Crystals that contain iron: shear modulus and degree of spin polarisation near the Fermi level

Below you'll find 13 crystals that contain iron with their shear modulus and degree of spin polarisation near the Fermi level. These are calculated values. The method was PBEsol, run in the unnamed plane-wave code.

\begin{tabular}{lrrr}
\hline
crystal & structure & shear modulus (GPa) & degree of spin polarisation (\%) \\
\hline
MnFeB2 & Pmn2\_1 & 176.10 & 51.4 \\
AlFeCo2 & Heusler & 109.61 & 54.8 \\
FeCo8 & I4/mmm & 109.21 & 69.7 \\
MnFeNi5Pt & Pmmm & 107.77 & 33.1 \\
FeNi6Pt & P4/mmm & 104.13 & 62.0 \\
Fe2NiPt5 & I4/mmm & 103.50 & 51.9 \\
Ba2MnFeO6 & P4/mmm & 101.99 & 50.0 \\
SrFeO2 & P4/mmm & 79.01 & 58.8 \\
LiFe3 & Cu3Au type & 60.50 & 13.1 \\
Li2FeO2 & Immm & 54.03 & 99.8 \\
Fe2NiSn & F-43m & 49.67 & 48.3 \\
TmInFe2 & Heusler & 36.69 & 74.7 \\
Fe2PtSn & F-43m & 32.49 & 39.5 \\
\hline
\end{tabular}

There is no clear link between shear modulus and degree of spin polarisation near the Fermi level among these crystals.